On the lattice parameter a and formation energy of crystals of space group Amm2 that contain phosphorus

Here we turn to 6 crystals of space group Amm2 that contain phosphorus. Their lattice parameter a and formation energy, as listed in the table, come from calculations with PBE+D3(BJ) performed in the unnamed code. Only the mean atomic mass is independent of the calculations. It is obtained from the formula of each crystal.

```
crystal    a (Å)  mean atomic mass (u)  formation energy (eV/atom)
InB5P6    6.8489                 29.56                        0.29
InB5P3N3  6.4841                 25.32                        0.16
AlBP2     6.7941                 24.93                        0.22
AlB5P6    6.8299                 22.24                        0.15
GaB5P3N3  6.5613                 21.56                       −0.04
AlB5P3N3  6.4149                 18.00                       −0.09
```

Within this set, InB5P6 shows the largest lattice parameter a and AlB5P3N3 the smallest. A higher formation energy generally goes along with a larger lattice parameter a in this table. The tendency is not without exceptions. Thus InB5P3N3 has a higher formation energy than AlB5P6 (0.16 eV/atom against 0.15 eV/atom), yet its lattice parameter a is smaller: 6.4841 Å compared with 6.8299 Å. Replacing one element by the next member below it in the same group, as in AlB5P3N3 6.4149 Å, GaB5P3N3 6.5613 Å, InB5P3N3 6.4841 Å, does not shift the lattice parameter a the same way at every step. Taken together, the 3 crystals that contain nitrogen reach a mean lattice parameter a of 6.4868 Å. For the remaining crystals the mean is 6.8243 Å.